The table contains 13 crystals that contain zinc together with their effective electron mass and band gap, which were calculated with GLLB-SC in GPAW 26.7.0. The atomic positions and cell shapes came from an earlier relaxation with r2SCAN. The mean atomic mass in the table was not a result of the calculations but followed directly from the formula of each crystal.

```
crystal      structure  electron mass (mₑ)  mean atomic mass (u)  band gap (eV)
ZnHgSeS           P3m1                0.08                    94          0.949
Zn5PbTe6          P3m1                0.65                   108          1.304
MgZnCdHgTe4       Aem2                0.10                   114          1.387
ZnCdSeS           P3m1                0.14                    72          1.793
CaZnHgS3          P3m1                0.18                    67          1.820
Zn2Cd2SeS3        P3m1                0.16                    66          2.261
Zn3Cd2HgS6          P1                0.17                    68          2.364
Zn5CdS6           P3m1                0.20                    53          2.965
Zn6WMoN8            Pm                1.54                    49          3.484
ZnS               P3m1                0.20                    49          3.670
ZnSiN2          Pna2_1                0.34                    30          5.234
MgSc4ZnO8        F-43m                0.57                    28          6.549
Zn2BeF6           C222                0.84                    28          9.410
```

Zn6WMoN8 came out with the largest effective electron mass, 1.54 mₑ, and ZnHgSeS with the smallest effective electron mass, 0.08 mₑ. When the crystals were compared, those with a larger effective electron mass mostly had a lower mean atomic mass. An exception to this was Zn5PbTe6: its effective electron mass (0.65 mₑ) was larger than that of Zn2Cd2SeS3 (0.16 mₑ), but its mean atomic mass (108 u) was higher than that of Zn2Cd2SeS3 (66 u). For the 7 crystals that contain sulfur, the mean effective electron mass came to 0.16 mₑ, compared with 0.67 mₑ for all the others.